### Crystals that contain rhodium: bulk modulus, shear modulus and Debye temperature

The table gives calculated values for 12 crystals that contain rhodium. It shows the bulk modulus, shear modulus and Debye temperature. We used SevenNet-0 in SevenNet for all of them.

```
crystal            bulk modulus (GPa)  shear modulus (GPa)  elastic Debye temperature (K)
TaCo2Rh (P4/mmm)                  223                   54                          293.9
Co7Rh3Ru2 (P321)                  240                   50                          319.7
PtRhRu2 (P3m1)                    262                   51                          262.1
AlRh (CsCl type)                  207                   53                          363.8
Ni2RhMo (P3m1)                    265                   51                          324.1
RhTe (NiAs type)                  121                   23                          195.2
Al5Co2Rh3 (C2/m)                  178                   43                          348.1
NaLuRhSb (F-43m)                   88                   15                          160.3
TaCo3Rh3W (P-4m2)                 217                   55                          288.7
AlRhMo (Pmmm)                     159                   27                          252.0
RhW (WC type)                     301                   50                          244.7
Al3CoRh2 (P-3m1)                  182                   39                          331.9
```

TaCo3Rh3W has the highest shear modulus in the table, at 55 GPa. NaLuRhSb has the lowest shear modulus, at 15 GPa. The shear modulus and the bulk modulus tend to rise together. A crystal with a higher shear modulus usually has a higher bulk modulus too. TaCo3Rh3W and RhW go against this trend. The shear modulus of TaCo3Rh3W is higher (55 GPa against 50 GPa). But its bulk modulus is lower (217 GPa against 301 GPa). The same happens with AlRh and Co7Rh3Ru2. AlRh has a higher shear modulus than Co7Rh3Ru2, 53 GPa compared with 50 GPa. Its bulk modulus is lower, though: 207 GPa compared with 240 GPa.